For this part of the work we calculated the band gap on the k-point mesh and volume per atom of 10 crystals of three elements, using PBE+U as implemented in VASP 6.6.1, and the results are collected in the table below. Zero stands for any gap under 0.1 eV.

| crystal | structure | gap on the k-point mesh (eV) | volume per atom (Å³) |
|---|---|---|---|
| Eu4DyCd24 | I-43m | 0.0 | 25.1 |
| GdMgCu5 | Pnma | 0.0 | 15.8 |
| EuFe4Ge2 | P4_2/mnm | 0.0 | 15.8 |
| EuCo2C2 | I4/mcm | 0.0 | 15.6 |
| VInO2 | Fd-3m | 0.0 | 13.5 |
| BaEu2Au2 | R-3 | 0.0 | 34.4 |
| Gd2Ni3Ge5 | Ibam | 0.0 | 16.9 |
| FeRhF5 | C2/c | 0.9 | 13.8 |
| V2Se2O11 | C2/c | 2.1 | 14.3 |
| Gd2B4O9 | P-1 | 5.3 | 9.7 |

Among these crystals, BaEu2Au2 has the largest volume per atom, at 34.4 Å³, while Gd2B4O9 has the smallest, at 9.7 Å³. As the band gap on the k-point mesh becomes larger, the volume per atom generally becomes smaller, though a few crystals may depart from this pattern. This tendency does not hold everywhere. V2Se2O11 has a larger band gap on the k-point mesh than VInO2 (2.1 eV against 0.0 eV), yet its volume per atom of 14.3 Å³ is larger than the 13.5 Å³ of VInO2. The mean volume per atom of the 4 crystals that contain europium is 22.7 Å³. The crystals that remain have a mean volume per atom of 14.0 Å³.